A table of density, volume per atom, minimum direct gap and formation energy for crystals of four elements

We calculated the density, volume per atom, minimum direct gap and formation energy of 11 crystals of four elements with PBEsol. The calculations used VASP 6.6.1. The table gives the results.

| crystal | structure | density (g/cm³) | volume per atom (Å³) | minimum direct gap (eV) | formation energy (eV/atom) |
|---|---|---|---|---|---|
| Ga2InAs2P | I-4m2 | 5.13 | 23.490 | 0.4 | -0.27 |
| CsRbPb2Br6 | Pmn2_1 | 5.18 | 35.676 | 2.8 | -1.41 |
| RbMg2AsSe | I-4m2 | 3.01 | 31.790 | 0.7 | -0.70 |
| SrSc2ZrO6 | P4/mmm | 4.86 | 12.475 | 1.4 | -2.98 |
| NaMgHCl2 | P2/m | 2.21 | 17.947 | 4.4 | -1.30 |
| LuIn2BiO6 | P-3m1 | 8.16 | 14.437 | 1.9 | -2.00 |
| GaInB2N4 | Cm | 5.86 | 9.291 | 1.9 | -0.33 |
| Al2Ga4As5P | Cm | 4.58 | 22.326 | 0.9 | -0.37 |
| MgCdTeS | P3m1 | 4.31 | 28.538 | 0.6 | -0.72 |
| ZnCd2HgS4 | P3m1 | 5.46 | 23.522 | 0.6 | -0.53 |
| YSc2Al2N5 | I4mm | 4.55 | 11.041 | 0.4 | -1.53 |

The density ranges from 2.21 g/cm³ for NaMgHCl2 to 8.16 g/cm³ for LuIn2BiO6. In this table, density and volume per atom show no clear relation.

Mean atomic mass in u, divided by volume per atom in Å³, and multiplied by 1.6605, gives the density in g/cm³. The 3 crystals that contain magnesium have a mean density of 3.18 g/cm³. The others have a mean of 5.47 g/cm³. The density of Ga2InAs2P (5.13 g/cm³) is close to that of CsRbPb2Br6 (5.18 g/cm³). The volume per atom, however, is 23.490 Å³ for Ga2InAs2P and 35.676 Å³ for CsRbPb2Br6.